For 13 point defects in crystals that contain nitrogen, the substitution energy and change in volume per atom were calculated with PBEsol, using VASP, and are summarised in the table.

\begin{tabular}{lrrrr}
\hline
crystal & crystal structure & defect & substitution energy (eV) & change in volume (\%) \\
\hline
TaWMoN3 & P3m1 & V-doped, cell of 24 atoms & -2.41 & -1.296 \\
TaBiSN2 & P-6m2 & Cd-doped, cell of 30 atoms & -0.08 & -1.269 \\
TaWN2 & P-6m2 & C-doped, cell of 36 atoms & 0.12 & 0.163 \\
TaMoN2 & P3m1 & C-doped, cell of 32 atoms & 0.54 & 0.240 \\
Hf3Sn3N8 & R-3m & Sb-doped, cell of 28 atoms & 0.78 & 0.321 \\
HfTiN2 & P4/mmm & V-doped, cell of 32 atoms & 1.60 & -1.719 \\
ZrHf3C3N & R3m & Cl-doped, cell of 32 atoms & 1.80 & 2.213 \\
Ga2PN & P3m1 & Si-doped, cell of 32 atoms & 1.90 & 4.171 \\
AlB2N3 & I-4m2 & Si-doped, cell of 30 atoms & 2.09 & -0.684 \\
Si3N4 & P31c & Ce-doped, cell of 28 atoms & 2.74 & 4.901 \\
InAlN2 & Cm & Si-doped, +1\% biaxial strain in the (10-10) plane, cell of 32 atoms & 4.38 & 2.932 \\
TaNb3N4 & P-6m2 & Sn-doped, cell of 24 atoms & 5.02 & 1.901 \\
ZrHfCN & R3m & Pb-doped, cell of 28 atoms & 7.55 & 2.847 \\
\hline
\end{tabular}

Of the crystals listed, Pb-doped ZrHfCN has the highest substitution energy, at 7.55 eV, and V-doped TaWMoN3 the lowest, at -2.41 eV. The change in volume per atom and the substitution energy tend to rise together, with a larger change in volume per atom usually accompanied by a higher substitution energy. An exception is seen for Si-doped Ga2PN and Sn-doped TaNb3N4: Si-doped Ga2PN has the larger change in volume per atom of the two (4.171 % against 1.901 %), yet its substitution energy is lower (1.90 eV against 5.02 eV). Averaged over the 5 crystals that contain tantalum, the substitution energy is 0.64 eV. For the remaining crystals the average is 2.85 eV. Only neutral defects are considered. Atoms are taken to be exchanged with the pure elements.